Calculations with rev-vdW-DF2 in CP2K 2026.2 gave the shear modulus and minimum optical phonon frequency of the 10 crystals that contain tantalum listed here.

```
crystal    structure  shear modulus (GPa)  min. optical phonon at Γ (cm⁻¹)
TaCdSe2        P-6m2                19.18                               27
TaSnSe4         P2/m                19.22                              −88
TaSnSe2S2         Pm                19.38                               48
HfTaSe4        P-6m2                24.80                               11
TaMoS4         P-6m2                35.31                               24
TaNbS4         P-6m2                37.46                               28
TaNbW2         F-43m                78.44                              161
TaAs          I4_1md                90.42                              121
TaW2Mo         F-43m               124.08                              170
HfTaC2        P4/mmm               220.42                              159
```

As a tendency, the minimum optical phonon frequency was higher for crystals with a higher shear modulus. HfTaSe4 and TaCdSe2 did not follow this tendency. HfTaSe4 had the higher shear modulus of the two (24.80 GPa against 19.18 GPa), but its minimum optical phonon frequency of 11 cm⁻¹ was lower than the 27 cm⁻¹ of TaCdSe2. The calculated minimum optical phonon frequency was highest for TaW2Mo (170 cm⁻¹) and lowest for TaSnSe4 (−88 cm⁻¹). The table gave phonon frequencies as computed, with imaginary frequencies written as negative values. Any negative entry therefore meant that the structure, as set up, was not stable.